Films with (110) faces and their band gap, ionisation energy and electron affinity

Below are band gap, ionisation energy and electron affinity of 6 films with (110) faces, calculated with PBE+D3 using GPAW. Before these calculations, all structures had been relaxed with r2SCAN.

| crystal | crystal structure | film | band gap (eV) | ionisation energy (eV) | electron affinity (eV) |
|---|---|---|---|---|---|
| InAs(110) | zinc blende | 10.7 Å | 0.711 | 4.8 | 4.0 |
| MgSnAs2(110) | I-42d | 6.5 Å | 0.511 | 5.1 | 4.6 |
| AgGaS2(110) | I-42d | 8.2 Å | 1.740 | 6.0 | 4.2 |
| SiGeO4(110) | C222_1 | 14.9 Å | 4.309 | 8.2 | 3.9 |
| SiO2(110) | rutile | 5.9 Å | 4.206 | 8.0 | 3.7 |
| AlN(110) | zinc blende | 9.3 Å | 2.663 | 5.6 | 2.9 |

Of all entries, SiGeO4(110) has the largest band gap (4.309 eV) and MgSnAs2(110) the smallest (0.511 eV). On the whole, ionisation energy follows band gap: where the band gap is larger, the ionisation energy tends to be higher. InAs(110) and MgSnAs2(110) go against this: InAs(110) has the larger band gap of the two (0.711 eV against 0.511 eV), yet its ionisation energy is lower, 4.8 eV against 5.1 eV.